## Calculated mean nearest-neighbour distance and band gap of films with (11-20) faces

Listed below are 9 films with (11-20) faces and their mean nearest-neighbour distance and band gap, each computed in SIESTA 5.4.2 with vdW-DF-C09.

<table>
<tr><th>crystal</th><th>crystal structure</th><th>film</th><th>mean nearest-neighbour distance (Å)</th><th>band gap (eV)</th></tr>
<tr><td>Y2In(11-20)</td><td>P6_3/mmc</td><td>8.0 Å</td><td>3.1587</td><td>0.000</td></tr>
<tr><td>Tl2BrCl(11-20)</td><td>R-3m</td><td>4.5 Å</td><td>2.9899</td><td>3.749</td></tr>
<tr><td>YTlS2(11-20)</td><td>R-3m</td><td>5.9 Å</td><td>2.7563</td><td>0.815</td></tr>
<tr><td>LaAl2Ge2(11-20)</td><td>P-3m1</td><td>6.5 Å</td><td>2.6609</td><td>0.000</td></tr>
<tr><td>LiGaTe2(11-20)</td><td>–</td><td>11 Å, Te at the surface</td><td>2.6046</td><td>0.638</td></tr>
<tr><td>Li5Ga5Te8S2(11-20)</td><td>–</td><td>11 Å, S at the surface</td><td>2.4844</td><td>0.769</td></tr>
<tr><td>NiAs(11-20)</td><td>NiAs type</td><td>3.6 Å</td><td>2.3356</td><td>0.000</td></tr>
<tr><td>HfTiC(11-20)</td><td>R3m</td><td>7.9 Å</td><td>2.1090</td><td>0.000</td></tr>
<tr><td>AlN(11-20)</td><td>wurtzite</td><td>6.3 Å</td><td>1.8388</td><td>2.741</td></tr>
</table>

No tendency linking the mean nearest-neighbour distance to the band gap could be identified from these data.